## The effective electron mass, band gap and density of crystals of space group R-3 that contain oxygen

The following table contains the effective electron mass, band gap and density of 14 crystals of space group R-3 that contain oxygen. These values were obtained by calculation with r2SCAN, run in VASP 6.6.1.

```json
[
  {"crystal": "WSeO6", "electron mass (mₑ)": 0.8, "band gap (eV)": 1.8, "density (g/cm³)": 6.9},
  {"crystal": "Lu2YAlO6", "electron mass (mₑ)": 0.5, "band gap (eV)": 4.6, "density (g/cm³)": 7.6},
  {"crystal": "Mg6TeSO12", "electron mass (mₑ)": 0.5, "band gap (eV)": 3.7, "density (g/cm³)": 4.0},
  {"crystal": "Cu2WSnO6", "electron mass (mₑ)": 0.9, "band gap (eV)": 0.8, "density (g/cm³)": 7.9},
  {"crystal": "RbSn2P3O12", "electron mass (mₑ)": 0.5, "band gap (eV)": 4.6, "density (g/cm³)": 4.2},
  {"crystal": "NaSbO3", "electron mass (mₑ)": 0.4, "band gap (eV)": 3.6, "density (g/cm³)": 5.0},
  {"crystal": "TiRuO3", "electron mass (mₑ)": 1.1, "band gap (eV)": 0.4, "density (g/cm³)": 6.3},
  {"crystal": "ScSbO3", "electron mass (mₑ)": 0.8, "band gap (eV)": 3.0, "density (g/cm³)": 5.2},
  {"crystal": "RbAlC2O6", "electron mass (mₑ)": 1.4, "band gap (eV)": 5.3, "density (g/cm³)": 3.2},
  {"crystal": "Sc3AlO6", "electron mass (mₑ)": 2.5, "band gap (eV)": 4.6, "density (g/cm³)": 3.9},
  {"crystal": "AgNbO3", "electron mass (mₑ)": 1.8, "band gap (eV)": 2.7, "density (g/cm³)": 6.1},
  {"crystal": "MgSiO3", "electron mass (mₑ)": 0.4, "band gap (eV)": 7.1, "density (g/cm³)": 3.8},
  {"crystal": "Ba2TaBiO6", "electron mass (mₑ)": 0.5, "band gap (eV)": 2.9, "density (g/cm³)": 8.0},
  {"crystal": "RbSn2Sb3O12", "electron mass (mₑ)": 0.4, "band gap (eV)": 2.4, "density (g/cm³)": 4.9}
]
```

No crystal in the table exceeded Ba2TaBiO6 in density (8.0 g/cm³), and none fell below RbAlC2O6 (3.2 g/cm³). Crystals with a larger band gap tended to have a lower density. Compared with RbSn2Sb3O12, Lu2YAlO6 had a larger band gap, 4.6 eV against 2.4 eV, and yet a higher density, 7.6 g/cm³ against 4.9 g/cm³, contrary to the tendency. The 3 crystals that contain rubidium had a mean density of 4.1 g/cm³, compared with 5.9 g/cm³ for the others.